### Densities of states near the Fermi level of crystals that contain silicon

Calculations with LDA, run in CP2K, supply the densities of states near the Fermi level of the 14 crystals that contain silicon in the table. All calculations start from structures that PBEsol had already relaxed. The mean atomic mass in the table follows from the formula and not from the calculations.

```
crystal     structure  DOS within 0.2 eV of the Fermi level (states/eV per atom)  mean atomic mass (u)
CoNi3SiPb3         Pm                                                      0.508                 110.6
MnSiSb2          P3m1                                                      0.453                  81.6
SiGe6C           P3m1                                                      0.068                  59.5
Ni2SiGe        P2_1/m                                                      0.268                  54.5
Fe2Si        P6_3/mmc                                                      0.893                  46.6
Cr3Si           Pm-3n                                                      0.681                  46.0
CoSi           P6/mmm                                                      0.384                  43.5
NiSi             Pnma                                                      0.260                  43.4
NiSi             Pmmn                                                      0.279                  43.4
Co2NiSi6        P-3m1                                                      0.224                  38.3
CoNiSi4        P4/mmm                                                      0.184                  38.3
CoNi2Si6        P-3m1                                                      0.187                  38.3
VSi2           P6_222                                                      0.580                  35.7
CdCo2SiO6       P-3m1                                                      0.526                  35.4
```

We find no clear connection between the mean atomic mass and the density of states near the Fermi level among these crystals. SiGe6C has the lowest density of states near the Fermi level of the set and Fe2Si the highest, with 0.068 states/eV per atom and 0.893 states/eV per atom.